Lattice parameter c and density of states near the Fermi level of crystals of space group P3m1 that contain nitrogen

VASP 6.6.1 calculations with OFR2 provided the lattice parameter c and density of states near the Fermi level of the 6 crystals of space group P3m1 that contain nitrogen in the table.

| crystal | c (Å) | DOS within 0.2 eV of the Fermi level (states/eV per atom) |
|---|---|---|
| ZrHfNb2N4 | 10.990 | 0.29 |
| Ti3VAl2N2 | 13.450 | 0.54 |
| ZrNb2VN4 | 10.897 | 0.27 |
| ZrTaNb2N4 | 11.123 | 0.22 |
| ZrNb2WN4 | 11.222 | 0.40 |
| Ti3TaAl2N2 | 13.724 | 0.43 |

The largest and smallest values of the lattice parameter c are those of Ti3TaAl2N2 (13.724 Å) and ZrNb2VN4 (10.897 Å). Where the lattice parameter c is larger, the density of states near the Fermi level is mostly higher too. Although ZrTaNb2N4 has a larger lattice parameter c than ZrHfNb2N4 (11.123 Å and 10.990 Å), its density of states near the Fermi level of 0.22 states/eV per atom is lower than the 0.29 states/eV per atom of ZrHfNb2N4. The lattice parameter c of ZrTaNb2N4 (11.123 Å) is close to that of ZrNb2WN4 (11.222 Å). Their density of states near the Fermi level, however, differs clearly, at 0.22 states/eV per atom and 0.40 states/eV per atom.